### Table of elastic constant C13, Young's modulus and volume per atom for crystals that contain gold

Listed below are the elastic constant C13, Young's modulus and volume per atom of 15 crystals that contain gold. All values were calculated with EAM in LAMMPS 22 Jul 2025.

\begin{tabular}{lrrr}
\hline
crystal & C13 (GPa) & Young's modulus (GPa) & volume per atom (Å³) \\
\hline
Ni7Au (P4/mmm) & 141.48 & 178 & 11.60 \\
Ni3Au (R-3m) & 92.11 & 110 & 12.75 \\
Ni5Au3 (I4/mmm) & 125.67 & 103 & 13.32 \\
CoCuAu (P3m1) & 106.66 & 105 & 13.60 \\
Co5Ag6Au (P3m1) & 96.40 & 123 & 14.72 \\
Co3Au5 (P4mm) & 164.93 & 108 & 14.74 \\
Au2PdPt (P-6m2) & 148.41 & 105 & 15.99 \\
Au5Pd3 (I4/mmm) & 162.45 & 100 & 16.11 \\
Mg2Cu3Au (R-3m) & 83.23 & 88 & 16.11 \\
Au3Pd (P-6m2) & 134.19 & 91 & 16.47 \\
AgAu2Pt (P-6m2) & 108.66 & 93 & 16.50 \\
Ag2Au3Pt (P4mm) & 124.42 & 91 & 16.53 \\
Ag3Au2 (R-3m) & 84.96 & 91 & 16.83 \\
AgAu4 (R-3m) & 118.62 & 83 & 16.92 \\
Ag6Au (R-3) & 71.49 & 87 & 16.96 \\
\hline
\end{tabular}

Where the Young's modulus is higher, the volume per atom is mostly smaller. Compared with Ni5Au3, Co3Au5 has the higher Young's modulus (108 GPa against 103 GPa), yet its volume per atom is larger, at 14.74 Å³ against 13.32 Å³.

The Young's modulus of Ni5Au3 (103 GPa) is close to that of Au2PdPt (105 GPa), whereas their volume per atom differs clearly, at 13.32 Å³ and 15.99 Å³. The mean Young's modulus is 130 GPa for the 3 crystals that contain nickel and 97 GPa for the others. Among these crystals, Ni7Au has the highest Young's modulus, at 178 GPa, and AgAu4 the lowest Young's modulus, at 83 GPa.